Crystals that contain gallium and their Drude plasma energy and Poisson's ratio

The table lists the Drude plasma energy and Poisson's ratio of 9 crystals that contain gallium. All values were calculated with PBEsol in the unnamed code.

\begin{tabular}{lrrr}
\hline
crystal & structure & Drude plasma energy (eV) & Poisson's ratio \\
\hline
AlGaAu & half-Heusler & 7.8 & 0.375 \\
GaNi & CsCl type & 7.3 & 0.375 \\
GaInSb2 & C222 & 7.6 & 0.369 \\
GaCo & CsCl type & 4.2 & 0.335 \\
YTiGa & P4/nmm & 2.6 & 0.300 \\
AlGa2Co2 & P-3m1 & 4.8 & 0.286 \\
YGaAu & P6\_3/mmc & 5.2 & 0.273 \\
Y3GaO & Pm-3m & 4.1 & 0.257 \\
BaMgGa & P4/nmm & 3.0 & 0.256 \\
\hline
\end{tabular}

The Drude plasma energy ranges from 2.6 eV for YTiGa to 7.8 eV for AlGaAu. The Poisson's ratio and the Drude plasma energy tend to rise together. A higher Poisson's ratio usually goes with a higher Drude plasma energy. GaCo and YGaAu go against this trend. GaCo has the higher Poisson's ratio of the two, 0.335 against 0.273. Yet its Drude plasma energy is lower: 4.2 eV against 5.2 eV. The 3 crystals that contain yttrium have a mean Drude plasma energy of 4.0 eV. The others have a mean of 5.8 eV.